Results for crystals that contain oxygen: refractive index and birefringence

The table below lists the refractive index and birefringence of 11 crystals that contain oxygen, which I calculated with r2SCAN in the unnamed plane-wave code. Unlike the other values, the mean atomic mass follows from the chemical formula and not from the calculations.

| crystal | mean atomic mass (u) | long-wavelength refractive index | birefringence, extraordinary less ordinary index |
|---|---|---|---|
| TiO2 (P6_222) | 27 | 1.84 | 0.0319 |
| BaSrO2 (P4/mmm) | 64 | 1.93 | −0.0008 |
| RbTaO3 (cubic perovskite) | 63 | 2.27 | 0.0000 |
| TiO2 (Fd-3m) | 27 | 1.73 | 0.0000 |
| ZrO2 (fluorite) | 41 | 2.31 | 0.0000 |
| CaMgSn2O6 (R3) | 40 | 1.90 | −0.0998 |
| ScInO3 (R3c) | 42 | 2.09 | −0.0624 |
| Na2O (antifluorite) | 21 | 1.69 | 0.0000 |
| AgBiO2 (R-3m) | 87 | 2.45 | −0.2658 |
| ScI3O9 (P6_3) | 44 | 1.90 | −0.1604 |
| CsTaO3 (cubic perovskite) | 72 | 2.39 | 0.0000 |

Of the crystals in the table, AgBiO2 has the highest refractive index (2.45) and Na2O the lowest (1.69). If I compare two crystals from the table, the one with the higher mean atomic mass more often than not has the higher refractive index. Not every pair fits. For BaSrO2 and ZrO2 the mean atomic mass is 64 u and 41 u, the refractive index 1.93 and 2.31, so BaSrO2 has the lower refractive index in spite of its higher mean atomic mass.